Results for crystals with the Heusler structure: maximum zone-centre phonon frequency without LO shift, formation energy, minimum direct gap and lattice parameter a

Here are 6 crystals with the Heusler structure. For each one we give the maximum zone-centre phonon frequency without LO shift, formation energy, minimum direct gap and lattice parameter a, calculated with PBEsol in GPAW 26.7.0.

```
crystal	max. phonon at Γ, no LO shift (cm⁻¹)	formation energy (eV/atom)	minimum direct gap (eV)	a (Å)
Ca2AuN	219	-0.2703	0.5	6.6676
KLi2Sb	256	-0.5206	1.7	7.1229
CsNa2P	145	-0.1866	1.0	7.5225
KNa2P	168	-0.2817	1.0	7.1621
NaLi2Sb	302	-0.5894	1.7	6.7770
TaAlFe2	345	-0.4804	0.3	5.8624
```

In most cases a higher maximum zone-centre phonon frequency without LO shift goes with a smaller lattice parameter a. Compare KLi2Sb with Ca2AuN. The maximum zone-centre phonon frequency without LO shift is 256 cm⁻¹ for KLi2Sb and 219 cm⁻¹ for Ca2AuN. By the tendency, you would expect the opposite of what we find: the lattice parameter a of KLi2Sb is larger, 7.1229 Å against 6.6676 Å.

TaAlFe2 has the highest maximum zone-centre phonon frequency without LO shift in the table, at 345 cm⁻¹. CsNa2P has the lowest maximum zone-centre phonon frequency without LO shift, at 145 cm⁻¹. The mean maximum zone-centre phonon frequency without LO shift is 205 cm⁻¹ for the 3 crystals that contain sodium. It is 273 cm⁻¹ for all the others.